## Computed band gaps across crystals of space group Pm

Using VASP with mBJ, the band gaps were calculated for 9 crystals of space group Pm, and the table below gives the values. Structural relaxation had already been done with PBEsol, and the calculations use those structures. Unlike the other columns, the mean atomic mass is not calculated but follows directly from the formula.

```
crystal        band gap (eV)  mean atomic mass (u)
MgZn3O4                  3.1                  35.6
ZrHfTi2S8                1.1                  51.8
Ge3SnS4                  0.3                  58.1
ZnSnSe2                  0.8                  85.5
ZrHfTi2O8                3.9                  41.1
Hf3Ge3N8                 2.8                  61.8
HgSnPb2Te3Se             0.0                 149.4
CdCu4HgSi2Se8            0.8                  78.4
ZrHfTi2Se8               0.7                  83.1
```

ZrHfTi2O8 has the largest band gap in the table, 3.9 eV, and HgSnPb2Te3Se the smallest band gap, 0.0 eV. Where the band gap is larger, the mean atomic mass is mostly lower. ZnSnSe2 and Ge3SnS4 run against this tendency: the band gap of ZnSnSe2 is larger (0.8 eV against 0.3 eV), yet its mean atomic mass is higher (85.5 u against 58.1 u).